Here we collect the density and Young's modulus of 9 crystals of space group Cmm2. The values come from calculations with PET-OMAD-S, run in UPET.

```
crystal         density (g/cm³)  Young's modulus (GPa)
Zn3CdTe2S2                5.266                     60
Y2Al3In3N8                5.340                    126
ZnCd3Te2Se2               5.737                     44
CaLaBi                    6.529                     34
NbAu3Se2S2                7.150                     48
Ti4PdPt3Si2Sn2            9.081                    163
Ta2Nb2C3N                11.141                    355
Ta2Nb2CN3                11.573                    468
TaW2Mo                   16.690                    249
```

In most cases, a higher density comes with a higher Young's modulus. An exception is CaLaBi. Its density of 6.529 g/cm³ is higher than the 5.266 g/cm³ of Zn3CdTe2S2. Its Young's modulus of 34 GPa is lower than the 60 GPa of Zn3CdTe2S2. A mean Young's modulus of 357 GPa holds for the 3 crystals that contain tantalum. The other crystals have a mean Young's modulus of 79 GPa.